Calculations with PBE, performed in FLEUR MaX-R8.1, provide the minimum direct gaps of the 16 crystals that contain gallium shown below. Structural relaxation preceded the calculations and was carried out with LDA. No calculation is involved in the mean atomic mass, which is obtained from the formula of each crystal.

| crystal | minimum direct gap (eV) | mean atomic mass (u) |
|---|---|---|
| Sc3GaN4 (Cmmm) | 0.4 | 32.6 |
| Ga2InN3 (P3m1) | 0.6 | 49.4 |
| Ga3AlAs4 (Cm) | 0.8 | 67.0 |
| Al3GaSb4 (P-4m2) | 1.0 | 79.7 |
| Ga2AsP (P3m1) | 1.0 | 61.3 |
| YGaN2 (P3m1) | 1.3 | 46.7 |
| GaN (zinc blende) | 1.9 | 41.9 |
| ScAlGaN3 (P3m1) | 2.0 | 30.6 |
| GaInO3 (R3c) | 2.1 | 46.5 |
| GaP (zinc blende) | 2.1 | 50.3 |
| Al3GaIn2N6 (P3m1) | 2.4 | 38.7 |
| AlGa2N3 (P3m1) | 2.5 | 34.7 |
| Ga3AlN4 (P-43m) | 2.5 | 36.5 |
| GaAlN2 (R3m) | 2.9 | 31.2 |
| Lu2AlGaO6 (C2/m) | 4.0 | 54.3 |
| GaTlF4 (I-4m2) | 4.3 | 58.3 |

The largest minimum direct gap belongs to GaTlF4 (4.3 eV), the smallest to Sc3GaN4 (0.4 eV). No clear relation between the mean atomic mass and the minimum direct gap is apparent in this table.